Calculated values: mean nearest-neighbour distance and minimum direct gap of crystals of space group Cmc2_1 that contain oxygen

The table lists the calculated mean nearest-neighbour distance and minimum direct gap of 8 crystals of space group Cmc2_1 that contain oxygen, obtained with vdW-DF-cx in SIESTA.

```
crystal,mean nearest-neighbour distance (Å),minimum direct gap (eV)
GeSnO2,2.0335,1.8
Cs2PbO3,2.4109,1.4
ScHO2,1.5549,4.5
ZnGeO2,1.9457,2.0
K2PbO3,2.3165,1.2
MgGeO2,1.9793,2.3
Na2NiO2,2.0683,1.0
Rb2PbO3,2.3640,1.2
```

ScHO2 has the largest minimum direct gap in the table (4.5 eV), and Na2NiO2 has the smallest minimum direct gap (1.0 eV). A larger minimum direct gap mostly goes with a smaller mean nearest-neighbour distance. Cs2PbO3 runs against this tendency: its minimum direct gap is larger than that of Na2NiO2 (1.4 eV vs. 1.0 eV), but its mean nearest-neighbour distance is larger (2.4109 Å vs. 2.0683 Å). The mean minimum direct gap is 1.3 eV for the 3 crystals that contain lead and 2.3 eV for the others.